Calculated work function and surface energy for films with (101) faces that contain bismuth

We used VASP with PBEsol to calculate the work function and surface energy of 8 films with (101) faces that contain bismuth, and the table summarizes what came out.

```
crystal        crystal structure   film  work function (eV)  surface energy (J/m²)
Gd2BiO2(101)              I4/mmm  3.7 Å                3.44                  0.875
RbFe2Bi2(101)             I4/mmm  7.0 Å                3.12                  0.650
La2BiO2(101)              I4/mmm  7.7 Å                2.16                  0.828
CuBi2(101)                I4/mcm  8.8 Å                4.10                  0.407
InBi(101)                 P4/nmm  3.5 Å                4.27                  0.443
FeBi2(101)                I4/mcm  8.7 Å                4.02                  0.464
Ce2BiO2(101)              I4/mmm  3.8 Å                2.41                  0.912
Y2BiO2(101)               I4/mmm  7.4 Å                2.78                  1.008
```

On the whole, crystals with a higher surface energy tend to have a smaller work function, although the trend is not without exceptions. Y2BiO2(101) and La2BiO2(101) go against this tendency: with a surface energy of 1.008 J/m², Y2BiO2(101) exceeds La2BiO2(101) (0.828 J/m²) in this respect, yet its work function, 2.78 eV, is larger than that of La2BiO2(101), 2.16 eV.